Computed lattice parameter a, density and formation energy, crystals of space group I-42m that contain selenium

The table below lists the lattice parameter a, density and formation energy of 8 crystals of space group I-42m that contain selenium, which we calculate with PBE in GPAW 26.7.0. The formula gives the mean atomic mass, so no calculation enters it.

| crystal | a (Å) | density (g/cm³) | formation energy (eV/atom) | mean atomic mass (u) |
|---|---|---|---|---|
| Rb3VSe4 | 7.30 | 2.876 | -0.974 | 78 |
| Rb3NbSe4 | 7.38 | 2.945 | -1.064 | 83 |
| Rb3TaSe4 | 7.38 | 3.333 | -1.073 | 94 |
| Ca2GaCuSe4 | 6.06 | 3.810 | -1.044 | 66 |
| MnGa2Se4 | 5.53 | 4.745 | -0.550 | 73 |
| CaZrAl2Se6 | 6.71 | 4.803 | -0.862 | 66 |
| Zn2AlCuSe4 | 5.70 | 4.861 | -0.671 | 67 |
| GaHgSe2 | 6.90 | 6.896 | -0.258 | 107 |

For the 3 crystals that contain rubidium, the mean lattice parameter a is 7.35 Å. For all others it is 6.18 Å. As a rule, where the formation energy is higher, the lattice parameter a is smaller. One departure is seen for GaHgSe2, whose formation energy of -0.258 eV/atom is higher than the -1.044 eV/atom of Ca2GaCuSe4, while its lattice parameter a of 6.90 Å is larger than the 6.06 Å of Ca2GaCuSe4.